We run VASP with r2SCAN on 15 films that contain nitrogen and report their calculated electron affinity, ionisation energy and band gap in the table. We take the crystal structures as relaxed with PBEsol and do not relax them again.

<table>
<tr><th>crystal</th><th>crystal structure</th><th>film</th><th>electron affinity (eV)</th><th>ionisation energy (eV)</th><th>band gap (eV)</th></tr>
<tr><td>Li2ZrN2(10-11)</td><td>P-3m1</td><td>5.0 Å</td><td>0.995</td><td>2.8</td><td>1.816</td></tr>
<tr><td>Ca2IN(11-20)</td><td>R-3m</td><td>7.5 Å</td><td>1.771</td><td>3.5</td><td>1.695</td></tr>
<tr><td>Y2AlGaN4(010)</td><td>Cm</td><td>3.5 Å</td><td>1.778</td><td>3.8</td><td>2.059</td></tr>
<tr><td>ScAlN2(110)</td><td>P4/mmm</td><td>8.6 Å</td><td>1.914</td><td>3.7</td><td>1.819</td></tr>
<tr><td>Sc3AlInN5(010)</td><td>Cm</td><td>6.7 Å</td><td>2.144</td><td>4.2</td><td>2.050</td></tr>
<tr><td>BN(11-20)</td><td>wurtzite</td><td>5.1 Å</td><td>2.276</td><td>6.8</td><td>4.555</td></tr>
<tr><td>AlBN2(11-20)</td><td>P3m1</td><td>12.8 Å</td><td>2.340</td><td>4.6</td><td>2.245</td></tr>
<tr><td>AlN(10-10)</td><td>wurtzite</td><td>8.1 Å</td><td>2.791</td><td>5.9</td><td>3.069</td></tr>
<tr><td>Al2PN(11-20)</td><td>P3m1</td><td>3.5 Å</td><td>2.995</td><td>6.0</td><td>2.978</td></tr>
<tr><td>TaNO(001)</td><td>C2/m</td><td>6.4 Å</td><td>3.937</td><td>6.2</td><td>2.300</td></tr>
<tr><td>AlGaPN(11-20)</td><td>P3m1</td><td>5.2 Å</td><td>4.039</td><td>5.6</td><td>1.538</td></tr>
<tr><td>InAlN2(010)</td><td>Pna2_1</td><td>10.0 Å</td><td>4.050</td><td>5.7</td><td>1.685</td></tr>
<tr><td>B3PN2(11-20)</td><td>P3m1</td><td>6.9 Å</td><td>4.436</td><td>5.0</td><td>0.544</td></tr>
<tr><td>InN(10-10)</td><td>wurtzite</td><td>9.2 Å</td><td>4.768</td><td>5.3</td><td>0.489</td></tr>
<tr><td>TiMoN2O2(001)</td><td>C2/m</td><td>12.6 Å</td><td>5.004</td><td>6.6</td><td>1.606</td></tr>
</table>

Of all entries, BN(11-20) has the highest ionisation energy, at 6.8 eV, and Li2ZrN2(10-11) has the lowest, at 2.8 eV. A higher ionisation energy tends to go with a larger electron affinity in this set.

One exception involves BN(11-20) and B3PN2(11-20). The ionisation energy of BN(11-20) is higher (6.8 eV against 5.0 eV), but its electron affinity is smaller (2.276 eV against 4.436 eV). Al2PN(11-20) and InN(10-10) likewise break the pattern. Al2PN(11-20) shows the higher ionisation energy, 6.0 eV compared with 5.3 eV, but its electron affinity is smaller, at 2.995 eV compared with 4.768 eV for InN(10-10).